## Computed band gap, volume per atom and lattice parameter c for a set of crystals of space group Amm2 that contain phosphorus

For 9 crystals of space group Amm2 that contain phosphorus, the band gap, volume per atom and lattice parameter c listed here were obtained from calculations with LDA, carried out in VASP 6.6.1.

| crystal | band gap (eV) | volume per atom (Å³) | c (Å) |
|---|---|---|---|
| GaB3P2N2 | 0.000 | 10.1 | 8.764 |
| Al4P3N | 0.000 | 17.2 | 10.302 |
| In4P3N | 0.000 | 22.1 | 11.229 |
| Ga4P3N | 0.000 | 17.3 | 10.334 |
| In4AsP3 | 0.294 | 25.5 | 11.768 |
| Ga3InAs2P2 | 0.531 | 22.1 | 11.254 |
| AlGa2InP4 | 1.032 | 21.0 | 11.064 |
| Al4AsP3 | 1.178 | 20.7 | 10.981 |
| Ga4AsP3 | 1.195 | 20.2 | 10.895 |

Crystals with a larger volume per atom tend, on the whole, to have a larger lattice parameter c as well. The lattice parameter c ranges from 8.764 Å for GaB3P2N2 to 11.768 Å for In4AsP3. The lattice parameter c follows no uniform trend in the series Al4AsP3 10.981 Å, Ga4AsP3 10.895 Å, In4AsP3 11.768 Å, in which a single element is replaced by the next one down its group. A mean lattice parameter c of 11.329 Å is found for the 4 crystals that contain indium, and one of 10.255 Å for all other crystals in the table.

It is common for LDA to underestimate volumes slightly, which leads to densities a little above the measured values.